**Crystals of space group C2/m that contain oxygen: calculated density, minimum direct gap and volume per atom**

We report the density, minimum direct gap and volume per atom of 8 crystals of space group C2/m that contain oxygen. Every value results from a calculation with r2SCAN+D3(BJ) in VASP.

| crystal | density (g/cm³) | minimum direct gap (eV) | volume per atom (Å³) |
|---|---|---|---|
| Sb2S2O | 4.930 | 1.5 | 21.80 |
| Sb2AsO2 | 5.819 | 0.4 | 20.00 |
| ZrMo2O8 | 4.277 | 3.5 | 14.51 |
| GeSnO3 | 5.846 | 1.2 | 13.60 |
| In2Ge2O7 | 5.632 | 2.7 | 13.05 |
| H4C9N2O | 1.713 | 1.7 | 9.46 |
| Al2O3 | 3.657 | 6.0 | 9.26 |
| MgCdH4O4 | 3.889 | 3.6 | 8.74 |

A larger minimum direct gap mostly goes with a smaller volume per atom in this set. One exception is ZrMo2O8: its minimum direct gap is larger than that of H4C9N2O (3.5 eV against 1.7 eV), yet its volume per atom is larger (14.51 Å³ against 9.46 Å³). With 6.0 eV, Al2O3 reaches the largest minimum direct gap of the set. Sb2AsO2 marks the other end with 0.4 eV.